This table reports calculated density and volume per atom for 15 crystals that contain tungsten. All values come from AM05 calculations performed in Quantum ESPRESSO 7.5.

| crystal | density (g/cm³) | volume per atom (Å³) |
|---|---|---|
| WN (P6_3/mmc) | 16.473 | 9.97 |
| WN (WC type) | 16.341 | 10.05 |
| HfWO4 (P4/mmm) | 11.561 | 10.21 |
| WO2 (P4_2/mnm) | 10.935 | 10.92 |
| BaWO3 (cubic perovskite) | 9.436 | 12.99 |
| WSi2 (I4/mmm) | 9.976 | 13.32 |
| Ba2MnWO6 (Fm-3m) | 7.419 | 13.64 |
| WO3 (ReO3 type) | 6.946 | 13.86 |
| TiWSi2Ge2 (F222) | 8.408 | 14.26 |
| CoW3 (Fm-3m) | 17.567 | 14.43 |
| NiW3 (Fm-3m) | 17.507 | 14.47 |
| Ba2CdWO6 (Fm-3m) | 7.622 | 14.53 |
| NbAlW2 (Heusler) | 12.866 | 15.73 |
| NbWMo2 (P4/mmm) | 12.278 | 15.85 |
| AgW3 (Fm-3m) | 17.270 | 15.85 |

Within this set, the density offers no reliable guide to the volume per atom. Dividing the mean atomic mass in u by the volume per atom in Å³ and multiplying the result by 1.6605 gives the density in g/cm³.